# Single layers and their calculated effective electron mass and in-plane Young's modulus

The table below lists the effective electron mass and in-plane Young's modulus of 10 single layers, calculated with r2SCAN in GPAW 26.7.0.

| crystal | electron mass (mₑ) | in-plane Young's modulus (N/m) |
|---|---|---|
| WSe2 | 0.32 | 123 |
| GaS | 0.51 | 88 |
| Bi2S3 | 0.16 | 73 |
| SnSeS | 0.34 | 69 |
| GaInSe2 | 0.17 | 63 |
| In2SeS | 0.23 | 57 |
| ScTeCl | 0.86 | 42 |
| PbCl2 | 0.44 | 16 |
| PbBr2 | 0.35 | 15 |
| PbI2 | 0.29 | 15 |

We find no systematic dependence of the in-plane Young's modulus on the effective electron mass among these crystals. Separating the 3 crystals that contain lead from the others gives mean values of the in-plane Young's modulus of 15 N/m and 74 N/m, respectively.